# Band gap, effective electron mass and mean nearest-neighbour distance of single layers

The following table contains calculated band gap, effective electron mass and mean nearest-neighbour distance for 13 single layers. The calculations used r2SCAN as implemented in the unnamed plane-wave code.

<table>
<tr><th>crystal</th><th>band gap (eV)</th><th>electron mass (mₑ)</th><th>mean nearest-neighbour distance (Å)</th></tr>
<tr><td>PbBi2Te4</td><td>1.32</td><td>0.11</td><td>3.14</td></tr>
<tr><td>Bi6Te4Se4S</td><td>1.17</td><td>0.12</td><td>2.98</td></tr>
<tr><td>Sb6Te4Se4S</td><td>0.86</td><td>0.13</td><td>2.90</td></tr>
<tr><td>HfTe2I2</td><td>1.41</td><td>0.78</td><td>2.84</td></tr>
<tr><td>AlIn5Te6</td><td>1.92</td><td>0.39</td><td>2.77</td></tr>
<tr><td>AlGaIn10Te12</td><td>1.79</td><td>0.23</td><td>2.76</td></tr>
<tr><td>As6Te4Se4S</td><td>1.12</td><td>0.13</td><td>2.55</td></tr>
<tr><td>ZrTiS6</td><td>0.88</td><td>0.68</td><td>2.29</td></tr>
<tr><td>CrBrO</td><td>1.41</td><td>1.16</td><td>2.14</td></tr>
<tr><td>CrOF</td><td>2.05</td><td>0.99</td><td>1.95</td></tr>
<tr><td>PbSeO3</td><td>4.32</td><td>1.01</td><td>1.82</td></tr>
<tr><td>Ta2MoO8</td><td>2.25</td><td>1.19</td><td>1.81</td></tr>
<tr><td>TaVMoO8</td><td>1.79</td><td>1.19</td><td>1.75</td></tr>
</table>

In general, the effective electron mass is smaller where the mean nearest-neighbour distance is larger. Although HfTe2I2 has a larger mean nearest-neighbour distance than As6Te4Se4S (2.84 Å and 2.55 Å), its effective electron mass of 0.78 mₑ is larger than the 0.13 mₑ of As6Te4Se4S.